# Density of states at the Fermi level and Fermi velocity of crystals of two elements from calculation

For 6 crystals of two elements I calculated the density of states at the Fermi level and Fermi velocity with PBE, running the calculations in GPAW. The results are in the table that follows. All structures come from an earlier relaxation with PBEsol. Unlike the other columns, the mean atomic mass follows from the formula alone.

| crystal | DOS at the Fermi level (states/eV per atom) | mean Fermi velocity (×10⁵ m/s) | mean atomic mass (u) |
|---|---|---|---|
| VMn2 (CdI2 type) | 1.180 | 3.28 | 53.61 |
| VCr2 (CdI2 type) | 1.071 | 3.62 | 51.64 |
| TaSi2 (fluorite) | 0.784 | 5.65 | 79.04 |
| InS (rock salt) | 0.527 | 7.45 | 73.44 |
| Al3Sb (I4/mmm) | 0.486 | 11.71 | 50.68 |
| Al3Sn (I4/mmm) | 0.412 | 13.02 | 49.91 |

Sorted by Fermi velocity, the crystals stand in exactly the reverse order of that by density of states at the Fermi level, without exception. The Fermi velocity ranges from 3.28 ×10⁵ m/s for VMn2 to 13.02 ×10⁵ m/s for Al3Sn.